Calculations with CHGNet 0.3.0 in the chgnet package gave Poisson's ratio and shear modulus for 15 crystals that contain lead, as tabulated below. Mean atomic mass comes directly from the chemical formula, not from the calculations.

\begin{tabular}{lrrrr}
\hline
crystal & structure & Poisson's ratio & mean atomic mass (u) & shear modulus (GPa) \\
\hline
Mg2Pb & antifluorite & 0.486 & 85.27 & 0.8 \\
Pb4TeSe3 & Pm-3m & 0.458 & 149.16 & 3.3 \\
Pt3Pb & Cu3Au type & 0.444 & 198.11 & 21.1 \\
PbSe & rock salt & 0.441 & 143.09 & 4.2 \\
PbTe & rock salt & 0.438 & 167.40 & 4.5 \\
LiPb & CsCl type & 0.437 & 107.07 & 4.2 \\
WSi3Pb3O12 & R3 & 0.415 & 56.93 & 7.9 \\
PbZrO3 & cubic perovskite & 0.390 & 69.28 & 41.2 \\
LaPb3 & Cu3Au type & 0.387 & 190.13 & 10.9 \\
Sr2MnPbO6 & P-3m1 & 0.386 & 53.34 & 12.9 \\
SrMgMoPbO6 & I-4 & 0.353 & 51.11 & 35.4 \\
PbSbNO2 & P4/mmm & 0.336 & 74.99 & 59.9 \\
Ba2PbO4 & I4/mmm & 0.334 & 77.98 & 31.9 \\
WSn3Pb3O12 & R3 & 0.315 & 71.24 & 39.4 \\
VPbNO2 & P4/mmm & 0.310 & 60.83 & 71.0 \\
\hline
\end{tabular}

Poisson's ratio generally runs against shear modulus: crystals whose shear modulus is higher mostly have a lower Poisson's ratio. An exception: Pt3Pb has a shear modulus of 21.1 GPa against 4.2 GPa for LiPb, so the higher value, but a Poisson's ratio of 0.444 against 0.437, which is higher. Another exception: PbZrO3 has a higher shear modulus than Ba2PbO4 (41.2 GPa versus 31.9 GPa), while its Poisson's ratio is higher (0.390 versus 0.334).